Films with (101) faces: computed density of states near the Fermi level, work function and surface energy

For 8 films with (101) faces we compute the density of states near the Fermi level, work function and surface energy with PBEsol in SIESTA. The table gives the values.

```
crystal        crystal structure    film  DOS within 0.2 eV of the Fermi level (states/eV per atom)  work function (eV)  surface energy (J/m²)
TlCu2Se2(101)             I4/mmm  11.0 Å                                                       0.45                5.21                  0.528
Ba2Mg(101)                I4/mcm  11.2 Å                                                       1.14                1.19                  0.599
RbIn2Au4(101)             I4/mcm  15.1 Å                                                       0.33                3.16                  0.871
CuO(101)                P4_2/mmc  10.3 Å                                                       0.58                5.65                  0.957
TiSb2(101)                I4/mcm   8.7 Å                                                       0.66                4.07                  1.120
NiRuSi4(101)              P4/mmm  12.7 Å                                                       0.32                4.98                  1.252
La2CdPd2(101)             P4/mbm   7.0 Å                                                       0.85                2.51                  1.335
SrCo2P2(101)              I4/mmm   7.1 Å                                                       0.55                3.93                  1.453
```

In this table the work function and the surface energy show no clear relation. The surface energy spans from 0.528 J/m² for TlCu2Se2(101) to 1.453 J/m² for SrCo2P2(101).